The table below lists mean nearest-neighbour distance and density for 12 crystals that contain tantalum, calculated with PET-OMat-S in UPET 0.3.1. Unlike the other columns, mean atomic mass follows from the formula alone.

```
crystal             mean atomic mass (u)  mean nearest-neighbour distance (Å)  density (g/cm³)
TaNbWC3 (P-6)                       82.3                                 2.13           11.472
HfTaNbC3 (Imm2)                     81.4                                 2.26           11.574
Hf6TaC7 (C2/m)                      95.4                                 2.29           12.870
TaCr3Si4 (R3)                       56.2                                 2.37            7.061
Ta3Co2NiSi3 (P3m1)                  89.3                                 2.40            9.765
Ta2InC (P6_3/mmc)                  122.2                                 2.40           12.835
Ta4Co7Ag (C2/m)                    103.7                                 2.50           12.953
TaCo2Ru2Mo (Imm2)                   99.5                                 2.56           11.954
Ta3Sn (Pm-3n)                      165.4                                 2.74           14.575
Ta5Mo3 (P4/mmm)                    149.1                                 2.78           14.408
Ta4W (I4/m)                        181.5                                 2.79           16.912
TaW (CsCl type)                    182.4                                 2.81           17.733
```

The table shows a tendency for mean atomic mass to be higher where mean nearest-neighbour distance is larger. Compare TaCr3Si4 and TaNbWC3: TaCr3Si4 has the larger mean nearest-neighbour distance (2.37 Å, 2.13 Å), yet its mean atomic mass of 56.2 u is lower than that of TaNbWC3, 82.3 u.

The same deviation appears for TaCo2Ru2Mo and Ta2InC. With 2.56 Å against 2.40 Å, the mean nearest-neighbour distance of TaCo2Ru2Mo is larger. Its mean atomic mass, 99.5 u, is nevertheless lower than that of Ta2InC, 122.2 u. At the top of the mean nearest-neighbour distance range is TaW with 2.81 Å. At the bottom is TaNbWC3 with 2.13 Å.